We calculated the electronic permittivity, density, minimum direct gap and formation energy of 18 crystals that contain oxygen using PBE as implemented in Quantum ESPRESSO. The table below collects the values.

```
crystal                    electronic relative permittivity  density (g/cm³)  minimum direct gap (eV)  formation energy (eV/atom)
TaAlPb2O6 (P4/mmm)                                     6.55             9.50                      1.6                       -2.19
BaSrTi2O6 (Fm-3m)                                      6.51             5.47                      1.8                       -3.11
HfPbO3 (cubic perovskite)                              6.50            10.04                      2.5                       -2.48
HfTiO4 (P-42_1m)                                       5.96             6.84                      2.4                       -3.26
BaTiO3 (P4mm)                                          5.80             5.76                      2.4                       -3.10
HfSnO4 (P-4m2)                                         5.22             8.56                      1.9                       -2.46
ZrSnO4 (I4_1/amd)                                      5.07             5.61                      2.6                       -2.25
CaTiO3 (P4mm)                                          4.74             3.55                      3.0                       -3.12
YTaO4 (P2/c)                                           4.59             7.35                      4.4                       -3.25
SnSiO4 (I4_1/amd)                                      3.99             5.31                      2.0                       -2.00
Mg2ZnO3 (Immm)                                         3.86             4.57                      3.3                       -2.22
MgZnO2 (P-4m2)                                         3.78             4.13                      1.9                       -2.01
La2O3 (P6/mmm)                                         3.66             4.67                      2.1                       -3.20
TiO2 (P3_121)                                          3.64             2.20                      3.4                       -3.02
SnO2 (P3_121)                                          3.63             4.56                      1.9                       -1.26
TiSi2O6 (C222)                                         2.76             2.31                      4.2                       -2.86
GeO2 (R32)                                             2.50             2.98                      3.2                       -1.56
Na4B2O5 (C2/c)                                         2.44             2.46                      3.7                       -2.08
```

The electronic permittivity and the density tended to go up together in this table. Not every pair followed this tendency. BaSrTi2O6 had the higher electronic permittivity (6.51 against 5.22 for HfSnO4), yet its density was lower: 5.47 g/cm³ against 8.56 g/cm³. The comparison of CaTiO3 with La2O3 turned up a further case. The electronic permittivity of CaTiO3 was higher (4.74 versus 3.66), and yet the density of CaTiO3 was lower (3.55 g/cm³ versus 4.67 g/cm³).

The volumes from PBE are usually a little larger than measured, so the densities here were likely slightly too low.